I've put the volume per atom and density of 11 crystals of space group Fm-3m that contain hydrogen into the table below. The figures come from PBE calculations run in VASP. The mean atomic mass follows from the formula alone and needs no calculation of this kind.

| crystal | volume per atom (Å³) | density (g/cm³) | mean atomic mass (u) |
|---|---|---|---|
| Hf8H | 20.1 | 13.1 | 158.8 |
| YbH3 | 8.2 | 8.9 | 44.0 |
| Cu8H | 11.0 | 8.6 | 56.6 |
| ZrPb2H6 | 12.8 | 7.4 | 56.9 |
| Cu3H | 10.9 | 7.3 | 47.9 |
| CuOsH6 | 9.6 | 5.6 | 32.5 |
| MoH6 | 5.2 | 4.6 | 14.6 |
| Ti2H7 | 5.5 | 3.4 | 11.4 |
| TiH4 | 8.6 | 2.0 | 10.4 |
| CaH8 | 9.8 | 0.9 | 5.3 |
| Na3H8 | 17.3 | 0.7 | 7.0 |

- The density is highest for Hf8H, at 13.1 g/cm³, and lowest for Na3H8, at 0.7 g/cm³.
- If you compare two crystals, the one with the higher mean atomic mass usually has the higher density as well.
- ZrPb2H6 goes against this: its mean atomic mass is higher than that of YbH3 (56.9 u against 44.0 u), yet its density is lower (7.4 g/cm³ against 8.9 g/cm³).
- The lower density of ZrPb2H6 despite its heavier atoms comes down to volume. Each atom occupies 12.8 Å³, while in YbH3 the figure is 8.2 Å³.